**Calculated density of states near the Fermi level, outward shift of the neighbours and maximum shift of a host atom of point defects in crystals that contain nickel**

The table below lists the density of states near the Fermi level, outward shift of the neighbours and maximum shift of a host atom of 10 point defects in crystals that contain nickel. All values were calculated with PBE in VASP 6.6.1.

| crystal | crystal structure | defect | DOS within 0.4 eV of the Fermi level (states/eV per atom) | mean outward shift of neighbours (Å) | max. shift of a host atom (Å) |
|---|---|---|---|---|---|
| Ti2Ni | antifluorite | Ni-on-Ti antisite, cell of 24 atoms | 1.491 | 0.11 | 0.22 |
| FeCoNi | P3m1 | Fe vacancy, +1.5% biaxial strain in the (0001) plane, cell of 26 atoms | 1.218 | -0.03 | 0.06 |
| KNi2Se2 | I4/mmm | Ni vacancy, cell of 24 atoms | 1.093 | 0.02 | 0.05 |
| NiAs | NiAs type | As vacancy, cell of 31 atoms | 0.611 | 0.15 | 0.16 |
| NiTe2 | CdI2 type | Te-on-Ni antisite, cell of 27 atoms | 0.544 | 0.30 | 0.30 |
| Ni2Si | antifluorite | Si vacancy, cell of 23 atoms | 0.442 | -0.06 | 0.06 |
| CoNiSi4 | R-3m | Ni-on-Si antisite (4-fold site), cell of 24 atoms | 0.384 | 0.07 | 0.07 |
| NiSi | P2_13 | Si vacancy, cell of 31 atoms | 0.364 | 0.07 | 0.11 |
| Al3NiAg2 | P4/mmm | Ag-on-Ni antisite, cell of 24 atoms | 0.304 | 0.11 | 0.11 |
| CoNi2Si6 | P-3m1 | Si-on-Co antisite, cell of 36 atoms | 0.301 | 0.12 | 0.14 |

When the crystals are compared in pairs, the one with the larger maximum shift of a host atom usually also has the larger outward shift of the neighbours. Not all crystals follow the trend, as the Ni-on-Ti antisite in Ti2Ni and the Si-on-Co antisite in CoNi2Si6 show. The maximum shift of a host atom is larger for the Ni-on-Ti antisite in Ti2Ni (0.22 Å versus 0.14 Å), but the outward shift of the neighbours of the Ni-on-Ti antisite in Ti2Ni, 0.11 Å, is smaller than that of the Si-on-Co antisite in CoNi2Si6, 0.12 Å. The smallest maximum shift of a host atom in this set, 0.05 Å, belongs to the Ni vacancy in KNi2Se2, and the largest maximum shift of a host atom, 0.30 Å, belongs to the Te-on-Ni antisite in NiTe2.